We calculated the minimum direct gaps of 8 crystals of space group R3m with PBE0@PBE, using GPAW, and the results are listed below. We did not relax the structures with the same method. They had already been relaxed with PBE+D3(BJ). The mean atomic mass does not come out of the calculations but follows from the chemical formula.

| crystal | mean atomic mass (u) | minimum direct gap (eV) |
|---|---|---|
| RbNaCl2O8 | 25.61 | 7.109 |
| LiAsO3 | 25.97 | 3.528 |
| AlBPN | 20.69 | 3.203 |
| MoSeS | 68.99 | 2.879 |
| Mg2PBr | 39.87 | 1.882 |
| InBiTeSe2 | 121.87 | 1.808 |
| Mg2PCl | 28.76 | 1.727 |
| CdPbTe2 | 143.70 | 1.438 |

On the whole, a higher mean atomic mass goes with a smaller minimum direct gap in this table. Expect some exceptions. Compare MoSeS with Mg2PCl: MoSeS has a higher mean atomic mass (68.99 u versus 28.76 u), and still its minimum direct gap of 2.879 eV is larger than the 1.727 eV of Mg2PCl. Among these crystals, RbNaCl2O8 has the largest minimum direct gap (7.109 eV) and CdPbTe2 the smallest (1.438 eV).